The values in the following table, the maximum shift of a host atom, outward shift of the neighbours and density of states near the Fermi level of 16 point defects in crystals that contain zirconium, were obtained from PBEsol calculations in VASP 6.6.1.

| crystal | crystal structure | defect | max. shift of a host atom (Å) | mean outward shift of neighbours (Å) | DOS within 0.4 eV of the Fermi level (states/eV per atom) |
|---|---|---|---|---|---|
| ZrCo2Si2 | I4/mmm | Zr-on-Co antisite, cell of 25 atoms | 0.246 | 0.243 | 0.545 |
| ZrNbN2 | P-6m2 | Nb vacancy, cell of 35 atoms | 0.132 | 0.114 | 0.363 |
| ZrHfCN | P4/mmm | C vacancy, cell of 31 atoms | 0.082 | 0.079 | 0.249 |
| ZrMoN2 | P-6m2 | Zr-on-Mo antisite, cell of 36 atoms | 0.070 | 0.070 | 0.249 |
| ZrHf3C2N2 | Pm | N vacancy (next to 5 Hf and 1 Zr), cell of 31 atoms | 0.069 | 0.062 | 0.235 |
| Zr2CO | R-3m | C vacancy, cell of 27 atoms | 0.064 | 0.057 | 0.401 |
| ZrHfN2 | P-3m1 | N vacancy (next to 3 Hf and 3 Zr), cell of 31 atoms | 0.061 | 0.037 | 0.302 |
| Zr4CN | Cmmm | C vacancy, cell of 23 atoms | 0.051 | 0.033 | 0.676 |
| Zr4Co7Ge6 | Im-3m | Co vacancy (6-fold site), cell of 33 atoms | 0.012 | -0.001 | 0.575 |
| Zr3CN2 | P-3m1 | C-on-N antisite, cell of 24 atoms | 0.019 | -0.007 | 0.276 |
| ZrHf2TiSi8 | C222 | Si vacancy (next to 2 Hf, 9 Si, 1 Ti and 2 Zr), cell of 23 atoms | 0.126 | -0.011 | 0.441 |
| ZrHf2TiN4 | R3m | Ti-on-Hf antisite (site 2 of 2), cell of 32 atoms | 0.028 | -0.020 | 0.347 |
| Zr3Hf3Al2N2 | Amm2 | Hf-on-Zr antisite (14-fold site), cell of 30 atoms | 0.022 | -0.021 | 0.533 |
| ZrHfTiN3 | P3m1 | Ti-on-Zr antisite, cell of 24 atoms | 0.064 | -0.053 | 0.356 |
| Zr2Fe | I4/mcm | Fe-on-Zr antisite, cell of 24 atoms | 0.227 | -0.076 | 1.127 |
| ZrTiSi4 | Amm2 | Ti vacancy, cell of 29 atoms | 0.154 | -0.091 | 0.256 |

The outward shift of the neighbours does not follow the density of states near the Fermi level in any clear way here. Although the density of states near the Fermi level of the Nb vacancy in ZrNbN2 (0.363 states/eV per atom) is close to that of the Ti-on-Zr antisite in ZrHfTiN3 (0.356 states/eV per atom), their outward shifts of the neighbours differ clearly: 0.114 Å against -0.053 Å. The density of states near the Fermi level ranges from 0.235 states/eV per atom for the N vacancy in ZrHf3C2N2 up to 1.127 states/eV per atom for the Fe-on-Zr antisite in Zr2Fe.